### Minimum direct gap, mean nearest-neighbour distance and density of crystals of three elements

The minimum direct gap, mean nearest-neighbour distance and density in this table were calculated for 10 crystals of three elements with r2SCAN. The calculations were run in GPAW 26.7.0. The mean atomic mass is not a result of the calculations but follows directly from the formula.

```
crystal      structure  minimum direct gap (eV)  mean nearest-neighbour distance (Å)  mean atomic mass (u)  density (g/cm³)
HfPtGe    half-Heusler                      1.6                                2.657                148.73             12.8
Ag2PdBr4        P4/mmm                      1.0                                2.634                 91.68              5.8
ZnCdSe2           P3m1                      1.2                                2.503                 83.93              5.4
Rb2HgF4         I4/mmm                      4.0                                2.395                 63.93              5.1
Ga3AsP2           Imm2                      1.8                                2.384                 57.67              4.5
KTaS3              R3m                      2.0                                2.500                 63.25              4.5
CsBr2F          P4/mmm                      2.2                                2.564                 77.93              3.9
Rb2SnCl6         Fm-3m                      3.1                                2.699                 55.82              3.2
Na3AsS4          I-43m                      1.9                                2.446                 34.02              2.6
CsK3Cl4          Pm-3m                      5.3                                3.258                 49.00              2.4
```

The minimum direct gap ranges from 1.0 eV for Ag2PdBr4 to 5.3 eV for CsK3Cl4. The minimum direct gap and the density tend to move in opposite directions: a larger minimum direct gap usually comes with a lower density. Not every pair follows the pattern. For Rb2HgF4 and Na3AsS4, the minimum direct gaps are 4.0 eV and 1.9 eV, so Rb2HgF4 has the larger minimum direct gap, yet the densities are 5.1 g/cm³ and 2.6 g/cm³, and the density of Rb2HgF4 is the higher one.